# Films that contain germanium and their calculated ionisation energy and mean nearest-neighbour distance

Listed below are the ionisation energy and mean nearest-neighbour distance of 18 films that contain germanium, as calculated using PBE and the Quantum ESPRESSO code.

\begin{tabular}{lrrrr}
\hline
crystal & crystal structure & film & ionisation energy (eV) & mean nearest-neighbour distance (Å) \\
\hline
SiGeO4(010) & Pc & 21.4 Å & 8.00 & 1.661 \\
SiGeN2O(100) & P2\_1 & 9.7 Å & 6.74 & 1.691 \\
GeO2(0001) & P3\_121 & 7.7 Å & 8.21 & 1.771 \\
MgGeO3(001) & C2/c & 10.3 Å & 6.64 & 1.807 \\
GeSnO4(100) & Pmn2\_1 & 4.6 Å & 6.81 & 1.823 \\
Li2WGeO6(11-20) & R-3 & 10.1 Å & 6.56 & 1.846 \\
MgGeN2(100) & Pna2\_1 & 11.1 Å & 4.83 & 1.881 \\
CdGeN2(11-20) & R3m & 10.0 Å & 5.09 & 1.926 \\
Na2ZnGeO4(010) & C2/m & 4.5 Å & 4.09 & 1.957 \\
GePbO4(010) & Cmmm & 13.7 Å & 7.38 & 1.981 \\
HgGeAsN(11-20) & P3m1 & 3.9 Å & 5.18 & 2.014 \\
Ge3C(11-20) & R3m & 3.7 Å & 4.57 & 2.025 \\
GeSn3C2(11-20) & P3m1 & 3.8 Å & 4.75 & 2.190 \\
Ge3TeSeS(010) & Cm & 6.0 Å & 5.07 & 2.495 \\
Ge2TeS(010) & Cm & 12.1 Å & 4.99 & 2.518 \\
ZrGeTe4(110) & Cmc2\_1 & 11.5 Å & 4.72 & 2.751 \\
Sc2GeTe4(100) & I-4m2 & 5.9 Å & 5.01 & 2.786 \\
GeSn4Te4Se(11-20) & R3m & 4.4 Å & 4.63 & 2.869 \\
\hline
\end{tabular}

Crystals with a higher ionisation energy tend to have a smaller mean nearest-neighbour distance. Not all crystals follow this pattern. The ionisation energy is higher for Sc2GeTe4(100) (5.01 eV) than for Na2ZnGeO4(010) (4.09 eV), whereas the mean nearest-neighbour distance of Sc2GeTe4(100) (2.786 Å) is larger than that of Na2ZnGeO4(010) (1.957 Å). Averaged over the 8 crystals that contain oxygen, the ionisation energy is 6.80 eV, and over the others 4.88 eV. A similar ionisation energy does not imply a similar mean nearest-neighbour distance, as CdGeN2(11-20) (5.09 eV, 1.926 Å) and Sc2GeTe4(100) (5.01 eV, 2.786 Å) show. The ionisation energy is highest for GeO2(0001) (8.21 eV) and lowest for Na2ZnGeO4(010) (4.09 eV).